### Cadmium vacancies: outward shift of the neighbours, maximum shift of a host atom and defect formation energy

This screening covers 16 cadmium vacancies. For each crystal, the outward shift of the neighbours, maximum shift of a host atom and defect formation energy were computed at the PBEsol level using VASP.

```
crystal	crystal structure	defect	mean outward shift of neighbours (Å)	max. shift of a host atom (Å)	defect formation energy (eV)
CdCu2GeSe4	I-42m	Cd vacancy, cell of 31 atoms	-0.24	0.3	1.63
ZnCdSe2	P-4m2	Cd vacancy, cell of 31 atoms	-0.23	0.3	3.09
Cd2SeS	P3m1	Cd vacancy (site 3 of 6), cell of 35 atoms	-0.23	0.3	3.44
Na2CdPb	F-43m	Cd vacancy, cell of 31 atoms	-0.20	0.4	0.60
Cd3Te2Se	Pm	Cd vacancy (site 6 of 6), cell of 23 atoms	-0.19	0.3	2.65
Cd6SeS5	Cm	Cd vacancy (site 4 of 6), cell of 23 atoms	-0.17	0.3	3.65
Cd2HgS3	P3m1	Cd vacancy (site 2 of 2), cell of 23 atoms	-0.12	0.2	3.70
ZnCd6S7	R3	Cd vacancy (site 2 of 2), cell of 27 atoms	-0.12	0.2	4.01
Zr5CdPb3	P6_3/mcm	Cd vacancy, cell of 35 atoms	-0.11	0.2	0.87
Cd3HgS4	P3m1	Cd vacancy (site 2 of 3), cell of 31 atoms	-0.10	0.2	3.89
NaCdSb	Pnma	Cd vacancy, cell of 23 atoms	-0.04	0.2	1.09
Lu4CdNi	F-43m	Cd vacancy, cell of 23 atoms	0.01	0.0	1.97
ZnCdSiO4	I2_12_12_1	Cd vacancy, cell of 27 atoms	0.02	0.2	5.43
MgZn2CdO4	R3m	Cd vacancy, cell of 31 atoms	0.05	0.2	4.53
MgZnCd2O4	R3m	Cd vacancy (site 2 of 2), cell of 31 atoms	0.07	0.2	4.84
In2CdO4	Imma	Cd vacancy, cell of 27 atoms	0.10	0.1	5.05
```

Of all crystals listed, the Cd vacancy in In2CdO4 has the largest outward shift of the neighbours (0.10 Å). The Cd vacancy in CdCu2GeSe4 has the smallest outward shift of the neighbours (-0.24 Å). In this table, the maximum shift of a host atom mostly falls as the outward shift of the neighbours rises. A few crystals may depart from this. Compare the Cd vacancy in Na2CdPb with the Cd vacancy in CdCu2GeSe4. The outward shift of the neighbours is -0.20 Å for the Cd vacancy in Na2CdPb and -0.24 Å for the Cd vacancy in CdCu2GeSe4. The maximum shift of a host atom, however, is 0.4 Å for the Cd vacancy in Na2CdPb and 0.3 Å for the Cd vacancy in CdCu2GeSe4, so that of the Cd vacancy in Na2CdPb is larger.